The following table summarises volume per atom and density for 13 crystals of space group Pm. The values were computed in the unnamed plane-wave code at the PBEsol level.

| crystal | volume per atom (Å³) | density (g/cm³) |
|---|---|---|
| Zn2Hg2TeSe3 | 26.81 | 6.9 |
| Si2Ge3SnPbC | 22.03 | 5.8 |
| ZrHfTi2Se8 | 21.10 | 6.5 |
| HfTi2GeO8 | 17.20 | 3.8 |
| Al3B5As8 | 16.27 | 4.7 |
| WMoSn2O10 | 16.09 | 5.0 |
| TiNiPd2Si4 | 14.11 | 6.3 |
| GdLu4Y3O12 | 13.34 | 8.2 |
| Ta4Nb3MoC6 | 11.99 | 11.6 |
| Zr2TaVC2N2 | 11.18 | 8.7 |
| TiTa2CN2 | 11.10 | 11.2 |
| Nb2CN | 10.80 | 8.1 |
| Ta3Nb5N8 | 10.44 | 11.1 |

On the whole, the density is lower where the volume per atom is larger, although the tendency is not strict. The tendency does not hold for Zn2Hg2TeSe3 compared with Al3B5As8. With volume per atom values of 26.81 Å³ and 16.27 Å³, their densities are 6.9 g/cm³ and 4.7 g/cm³, so the density of Zn2Hg2TeSe3 is higher. Although more volume per atom is taken up in Zn2Hg2TeSe3, its density is higher than that of Al3B5As8. The mean atomic mass is larger (112 u against 46 u), and since density is mass over volume per atom, this accounts for the difference. The tendency is also broken by ZrHfTi2Se8 and WMoSn2O10: the volume per atom is larger for ZrHfTi2Se8 (21.10 Å³) than for WMoSn2O10 (16.09 Å³), yet the density of ZrHfTi2Se8, 6.5 g/cm³, is higher than the 5.0 g/cm³ found for WMoSn2O10. The mean atomic mass is 83 u for ZrHfTi2Se8 and 48 u for WMoSn2O10. This difference is why ZrHfTi2Se8 is denser although its volume per atom is larger: density is mean atomic mass divided by volume per atom. A mean volume per atom of 10.88 Å³ is obtained for the 4 crystals that contain nitrogen, compared with 17.66 Å³ for the rest. The volume per atom is largest for Zn2Hg2TeSe3, with 26.81 Å³, and smallest for Ta3Nb5N8, with 10.44 Å³.